Calculated density, volume per atom and band gap for crystals of space group I-4m2

Below are the density, volume per atom and band gap of 6 crystals of space group I-4m2. None of these values is measured: each was calculated with PBE, using VASP.

\begin{tabular}{lrrr}
\hline
crystal & density (g/cm³) & volume per atom (Å³) & band gap (eV) \\
\hline
GaIn2P3 & 4.43 & 24.51 & 0.6 \\
B & 2.03 & 8.86 & 0.0 \\
Be3Se2S & 3.67 & 16.39 & 2.7 \\
Cd3Te2Se & 5.43 & 34.22 & 0.5 \\
KSi3 & 2.29 & 22.31 & 0.0 \\
Al3BSb2 & 3.92 & 23.69 & 0.0 \\
\hline
\end{tabular}

At the top of the range for volume per atom is Cd3Te2Se, with 34.22 Å³. At the bottom is B, with 8.86 Å³. The density and the volume per atom broadly move together. A crystal with a higher density will usually have a larger volume per atom, though not always. The trend does not hold everywhere. Compare Be3Se2S and KSi3, with a density of 3.67 g/cm³ and 2.29 g/cm³ respectively. Although Be3Se2S has the higher density, its volume per atom of 16.39 Å³ is smaller than the 22.31 Å³ found for KSi3. For any crystal, the density is the mean atomic mass divided by the volume per atom. Taking the mass in u and the volume in Å³, a factor of 1.6605 gives the density in g/cm³.